We report the degree of spin polarisation near the Fermi level and net spin moment per atom of 16 crystals that contain tin, calculated at the PBEsol level with GPAW 26.7.0. Before the present calculations, each structure was relaxed with PBE.

| crystal | degree of spin polarisation (%) | net moment per atom (μB) |
|---|---|---|
| VSi4SnC4 (P3m1) | 1.11 | 0.21 |
| Mn6GeSn (P4/mmm) | 1.81 | 1.59 |
| TiWSn6 (C2/m) | 3.75 | 0.04 |
| Mn5NiGeSn (Amm2) | 11.57 | 1.09 |
| Cr3Fe3Sn2 (P-6m2) | 17.82 | 0.88 |
| MnSnBi (Fmmm) | 19.00 | 1.01 |
| Mn2FeSnC (P4/mmm) | 19.23 | 0.57 |
| CaRu2SnO6 (R32) | 19.36 | 0.17 |
| MnSn (P4/mmm) | 24.83 | 1.68 |
| FeRe2SnC (P4/mmm) | 40.54 | 0.25 |
| Co3Cu3Sn2 (R-3m) | 44.77 | 0.39 |
| Mn2CoSn (F-43m) | 55.11 | 1.81 |
| InCoAu2Sn (P3m1) | 62.91 | 0.31 |
| Ba2RuSnO6 (Fm-3m) | 86.44 | 0.22 |
| Sr2RuSnO6 (Fm-3m) | 90.16 | 0.20 |
| Sr2RuSnO6 (C2/m) | 98.93 | 0.20 |

We find the smallest net spin moment per atom for TiWSn6, 0.04 μB, and the largest for Mn2CoSn, 1.81 μB. Within this table, degree of spin polarisation near the Fermi level gives little indication of net spin moment per atom. A mean net spin moment per atom of 1.29 μB is found for the 6 crystals that contain manganese. The remaining crystals average 0.29 μB.